### Band gap and volume per atom of crystals that contain lanthanum

The table below lists the band gap and volume per atom of 10 crystals that contain lanthanum, as calculated with HSE06 in the unnamed plane-wave code.

\begin{tabular}{lrrr}
\hline
crystal & structure & band gap (eV) & volume per atom (Å³) \\
\hline
LaGa3Pt & I4mm & 0.000 & 20.132 \\
LaSnO & P4/nmm & 0.000 & 23.295 \\
LaN2 & I4/mmm & 0.000 & 14.258 \\
LaAs2 & P2\_1/c & 0.443 & 25.122 \\
La2TaNbS8 & C2 & 1.292 & 23.414 \\
La2TiInO6 & R-3 & 2.370 & 13.179 \\
LaYV2O8 & I-4 & 4.531 & 12.560 \\
La3LuAl4O12 & Im-3m & 4.828 & 10.518 \\
LaLuGa2O6 & R32 & 5.534 & 11.282 \\
LaYGa2O6 & R32 & 5.680 & 11.363 \\
\hline
\end{tabular}

- In general, a larger band gap goes along with a smaller volume per atom in these crystals, with some exceptions.
- Not every pair fits the tendency. The band gap of La2TaNbS8 (1.292 eV) is larger than that of LaN2 (0.000 eV), but the volume per atom of La2TaNbS8, 23.414 Å³, is larger than the 14.258 Å³ found for LaN2.
- Another case that does not follow the tendency involves LaAs2 and LaGa3Pt. The band gap of LaAs2 is larger (0.443 eV against 0.000 eV), but its volume per atom of 25.122 Å³ is larger than that of LaGa3Pt, which is 20.132 Å³.
- Of the crystals in the table, LaAs2 has the largest volume per atom, at 25.122 Å³, and La3LuAl4O12 the smallest volume per atom, at 10.518 Å³.